## Crystals that contain nitrogen: densities of states near the Fermi level

The table below lists the densities of states near the Fermi level of 7 crystals that contain nitrogen, calculated with PBE in Quantum ESPRESSO. Structural relaxation was done beforehand, with PBEsol. No calculation was needed for the mean atomic mass, which is obtained from the formula. Some of the crystals considered here are hypothetical, and calculations of this sort do not reveal which of them could be made.

\begin{tabular}{lrrr}
\hline
crystal & structure & DOS within 0.2 eV of the Fermi level (states/eV per atom) & mean atomic mass (u) \\
\hline
ZnSiN2 & P-6m2 & 0.1 & 30 \\
TiNb2CN2 & Imm2 & 0.3 & 46 \\
CrMo2Si2N5 & R3m & 0.5 & 37 \\
WMoN & I4\_1md & 0.6 & 98 \\
WN & wurtzite & 0.7 & 99 \\
ZrHfTi2N4 & Pmm2 & 0.3 & 53 \\
Hf2NbMoN4 & P-6m2 & 0.4 & 75 \\
\hline
\end{tabular}

Crystals with a higher density of states near the Fermi level tend to have a higher mean atomic mass as well, although the trend is not perfect. CrMo2Si2N5 and ZrHfTi2N4 go against this tendency. The density of states near the Fermi level is higher for CrMo2Si2N5 (0.5 states/eV per atom) than for ZrHfTi2N4 (0.3 states/eV per atom), whereas the mean atomic mass of CrMo2Si2N5, 37 u, is lower than that of ZrHfTi2N4, 53 u.